Using VASP and MS2, we calculated the product of resistivity and mean free path and density of 8 crystals of two elements, and the table that follows lists them for each crystal.

```
crystal	structure	resistivity × mean free path (×10⁻¹⁶ Ω m²)	density (g/cm³)
TaMo	CsCl type	6.736	14.0
AgPt	P4/mmm	8.260	16.0
PdPt	P4/mmm	4.314	17.1
ScAl	CsCl type	20.566	3.2
NbMo	CsCl type	6.440	9.4
AlRh	CsCl type	18.680	8.2
MoC	WC type	17.591	8.7
RhRu	P4/mmm	3.957	12.5
```

Of all the crystals here, ScAl has the largest product of resistivity and mean free path (20.566 ×10⁻¹⁶ Ω m²), while RhRu has the smallest (3.957 ×10⁻¹⁶ Ω m²). There is a general tendency in the table for the product of resistivity and mean free path to decrease as the density increases. Contrary to this tendency, AgPt has a higher density than NbMo (16.0 g/cm³ against 9.4 g/cm³), while its product of resistivity and mean free path is larger (8.260 ×10⁻¹⁶ Ω m² against 6.440 ×10⁻¹⁶ Ω m²).